This table covers 8 crystals of space group I-42d. Its columns hold the lattice parameter a and density, which we obtain from OFR2 calculations in VASP. Unlike the other columns, the mean atomic mass is not a calculated result but follows from the formula.

| crystal | a (Å) | mean atomic mass (u) | density (g/cm³) |
|---|---|---|---|
| Lu2SnTe | 6.578 | 149.06 | 6.5 |
| Lu2GeTe | 6.478 | 137.54 | 6.6 |
| InAgSe2 | 6.086 | 95.16 | 5.8 |
| SiTe2 | 6.332 | 94.43 | 4.8 |
| SiSe2 | 5.802 | 62.01 | 4.0 |
| CdSiP2 | 5.671 | 50.61 | 4.0 |
| AlAgS2 | 5.675 | 49.74 | 4.0 |
| SiS2 | 5.472 | 30.74 | 2.4 |

Of all entries, Lu2SnTe shows the largest lattice parameter a (6.578 Å), while SiS2 shows the smallest lattice parameter a (5.472 Å). Where the mean atomic mass is higher, the lattice parameter a tends to be larger too. InAgSe2 and SiTe2 break the tendency. The mean atomic mass is higher for InAgSe2 (95.16 u, against 94.43 u), while the lattice parameter a is smaller for InAgSe2 (6.086 Å, against 6.332 Å). Going down the group in SiS2 5.472 Å, SiSe2 5.802 Å, SiTe2 6.332 Å, the lattice parameter a increases every time. The mean lattice parameter a comes to 6.463 Å for the 3 crystals that contain tellurium, against 5.741 Å for the rest.